# Maximum shift of a host atom, maximum atomic spin moment and outward shift of the neighbours of point defects in crystals that contain chlorine

For each of 13 point defects in crystals that contain chlorine, we calculated the maximum shift of a host atom, maximum atomic spin moment and outward shift of the neighbours with PBEsol, using the unnamed plane-wave code.

```
crystal        crystal structure                                                                   defect  max. shift of a host atom (Å)  max. spin moment of an atom (μB)  mean outward shift of neighbours (Å)
PbCl2                       Pnma                               Cl vacancy (4-fold site), cell of 23 atoms                           0.56                              0.12                                 0.002
Cs3Rb3IBr2Cl3               Cmm2    Cs vacancy (next to 2 Br, 4 Cl, 4 Cs, 2 I and 2 Rb), cell of 35 atoms                           0.56                              0.17                                −0.029
Cu2WP2Cl2                      –                                      Cl vacancy, sheet, cell of 27 atoms                           0.71                              0.26                                −0.140
Li2BrCl                     P3m1                                             Cl vacancy, cell of 35 atoms                           0.14                              0.04                                −0.038
K3I2Cl                      C2/m  Cl vacancy, +2.4% biaxial strain in the (11-20) plane, cell of 23 atoms                           0.13                              0.02                                 0.086
Zn3CrAs2Cl2                 Cmm2                                             As vacancy, cell of 31 atoms                           0.75                              3.38                                −0.129
CaCl2O4                        –                                      Cl vacancy, sheet, cell of 27 atoms                           0.69                              0.32                                −0.370
KCl                         Immm       K vacancy, −1% biaxial strain in the (110) plane, cell of 31 atoms                           0.12                              0.10                                 0.115
SmClO                     P4/nmm                                              O vacancy, cell of 23 atoms                           0.18                              5.08                                 0.166
Rb3Cr2Cl9               P6_3/mmc                               Cl vacancy (5-fold site), cell of 27 atoms                           0.30                              3.15                                 0.084
ThCl4                   I4_1/amd                                             Cl vacancy, cell of 29 atoms                           1.54                              0.20                                −0.289
K2BrClO6                     R3m                                             Cl vacancy, cell of 69 atoms                           1.26                              0.27                                −0.389
K4BrCl3                     R-3m     Br vacancy, +1% biaxial strain in the (0001) plane, cell of 31 atoms                           0.00                              0.02                                −0.003
```

Crystals with a larger maximum shift of a host atom tend to have a smaller outward shift of the neighbours, though not without exceptions. The O vacancy in SmClO goes against the trend when set beside the Br vacancy in K4BrCl3. Its maximum shift of a host atom is larger, 0.18 Å against 0.00 Å, while its outward shift of the neighbours is larger, 0.166 Å against −0.003 Å. The O vacancy in SmClO has the largest outward shift of the neighbours in the set, at 0.166 Å, while the smallest outward shift of the neighbours belongs to the Cl vacancy in K2BrClO6, at −0.389 Å. If we split the table into crystals that contain oxygen and those that do not, the 3 in the first group have a mean outward shift of the neighbours of −0.198 Å and the rest a mean of −0.034 Å.